### Results for crystals of the CsCl type: lattice parameters a

The table lists the lattice parameters a of 14 crystals of the CsCl type, calculated with PBE+D4 in the unnamed plane-wave code. The mean atomic mass is not a result of the calculations but follows directly from the formula.

| crystal | a (Å) | mean atomic mass (u) |
|---|---|---|
| AlNi | 2.86 | 42.8 |
| CoAl | 2.82 | 43.0 |
| PbTe | 4.01 | 167.4 |
| TiRu | 3.06 | 74.5 |
| RhAl | 2.97 | 64.9 |
| TlBr | 4.13 | 142.1 |
| FeAl | 2.84 | 41.4 |
| LiH | 2.49 | 4.0 |
| IrAl | 2.98 | 109.6 |
| TlCl | 3.95 | 119.9 |
| LiCl | 3.25 | 21.2 |
| TlI | 4.25 | 165.6 |
| TiCo | 2.96 | 53.4 |
| RuAl | 2.98 | 64.0 |

No crystal here exceeds TlI in lattice parameter a, and none falls below LiH. In most cases, where the mean atomic mass is higher, the lattice parameter a is larger too. RhAl and LiCl go against this tendency: RhAl has the higher mean atomic mass of the two (64.9 u against 21.2 u), yet its lattice parameter a, 2.97 Å, is smaller than that of LiCl, 3.25 Å.